## Table of calculated elastic constant C12, elastic constant C11, volume per atom and Debye temperature: crystals of two elements

The table below lists the elastic constant C12, elastic constant C11, volume per atom and Debye temperature of 9 crystals of two elements. All values were calculated with SevenNet-l3i5 in SevenNet.

\begin{tabular}{lrrrrr}
\hline
crystal & structure & C12 (GPa) & C11 (GPa) & volume per atom (Å³) & elastic Debye temperature (K) \\
\hline
Co6Cu & R-3m & 112.0 & 291 & 11.065 & 424.30 \\
Ni4Ru5 & I4/mmm & 201.4 & 381 & 12.588 & 377.51 \\
Co3Ru4 & R-3m & 254.4 & 450 & 12.708 & 417.32 \\
AlRh & CsCl type & 187.2 & 224 & 13.578 & 348.13 \\
AlRu & CsCl type & 147.6 & 329 & 13.571 & 403.45 \\
VMn2 & P6\_3/mmc & 210.8 & 379 & 11.609 & 479.80 \\
ZrIr3 & Cu3Au type & 218.8 & 382 & 15.836 & 323.26 \\
CdO & zinc blende & 94.1 & 112 & 17.133 & 233.59 \\
Re2W3 & R-3m & 273.7 & 528 & 15.709 & 287.05 \\
\hline
\end{tabular}

The largest volume per atom in the table belongs to CdO (17.133 Å³), and the smallest belongs to Co6Cu (11.065 Å³). In most cases, a larger volume per atom goes together with a lower Debye temperature. Compare Co3Ru4 and Ni4Ru5: the volume per atom is larger for Co3Ru4 (12.708 Å³ as opposed to 12.588 Å³), yet the Debye temperature of Co3Ru4 is higher, at 417.32 K against 377.51 K.